Calculated maximum gap near the Fermi level and substitution energy for a set of tantalum-doped crystals

This table gives calculated values of the maximum gap near the Fermi level and substitution energy for 6 tantalum-doped crystals. The calculations used PBEsol and were carried out in SIESTA 5.4.2.

| crystal | crystal structure | defect | max. gap near the Fermi level (eV) | substitution energy (eV) |
|---|---|---|---|---|
| W3MoO12 | Pmm2 | Ta-doped, cell of 32 atoms | 0.5 | -0.76 |
| ZrHf3O8 | Pmm2 | Ta-doped, cell of 24 atoms | 3.9 | 3.62 |
| VCoSi | I-4m2 | Ta-doped, −1% biaxial strain in the (001) plane, cell of 24 atoms | 0.5 | 0.03 |
| SnSiO4 | C222_1 | Ta-doped, cell of 24 atoms | 3.1 | -3.54 |
| SrTiO3 | cubic perovskite | Ta-doped, cell of 35 atoms | 2.0 | 0.71 |
| TiSiC2 | P3m1 | Ta-doped, cell of 48 atoms | 0.5 | 0.72 |

In the present set, the maximum gap near the Fermi level offers no clear indication of the substitution energy. Taken as a group, the 3 crystals that contain silicon reach a mean substitution energy of -0.93 eV. The mean for the rest of the table is 1.19 eV.